# Table of density and volume per atom for crystals that contain antimony

The table below covers 10 crystals that contain antimony. Its columns give the density and volume per atom. None of these values was measured. They come from PBEsol calculations in the unnamed plane-wave code. Mean atomic mass comes straight from the chemical formula, not from the calculations.

| crystal | density (g/cm³) | mean atomic mass (u) | volume per atom (Å³) |
|---|---|---|---|
| BSb (wurtzite) | 6.203 | 66.3 | 17.74 |
| SrLi2CdSb2 (Pmc2_1) | 5.010 | 76.2 | 25.27 |
| BaNa4SrCd2Sb4 (Pm) | 4.812 | 85.7 | 29.58 |
| AlGa2Sb3 (C222_1) | 5.118 | 88.6 | 28.75 |
| Sr2NiCuSb2 (P-6m2) | 6.013 | 90.2 | 24.90 |
| GeSb2Te2S2 (Imm2) | 5.524 | 90.8 | 27.29 |
| Ga2In4Sb3As3 (P3m1) | 5.583 | 99.1 | 29.47 |
| InSb (CsCl type) | 7.576 | 118.3 | 25.93 |
| Hf2AlPt2Sb (I-42d) | 12.280 | 149.3 | 20.19 |
| Au3SnSb2 (Cmmm) | 11.958 | 158.9 | 22.06 |

The density and the volume per atom mostly move in opposite directions here. Where the density is higher, the volume per atom is usually smaller. Ga2In4Sb3As3 and SrLi2CdSb2 break the pattern. Ga2In4Sb3As3 has the higher density, at 5.583 g/cm³ against 5.010 g/cm³. Its volume per atom, 29.47 Å³, is larger than the 25.27 Å³ of SrLi2CdSb2. Compare mean atomic masses: 99.1 u for Ga2In4Sb3As3 and 76.2 u for SrLi2CdSb2. The heavier atoms of Ga2In4Sb3As3 explain why it is denser than SrLi2CdSb2, although its volume per atom is larger. Since density is mean atomic mass divided by volume per atom, nothing else is needed. The same happens with InSb and Sr2NiCuSb2. InSb has a higher density than Sr2NiCuSb2 (7.576 g/cm³ vs. 6.013 g/cm³). But the volume per atom of InSb is larger: 25.93 Å³ vs. 24.90 Å³. For InSb, each atom takes up more space than in Sr2NiCuSb2. Still, InSb comes out denser. This is because its mean atomic mass, 118.3 u, is higher than the 90.2 u of Sr2NiCuSb2. Density is mean atomic mass over volume per atom, so this settles it.

These results say nothing about whether each crystal can be made. Some of them exist only on paper.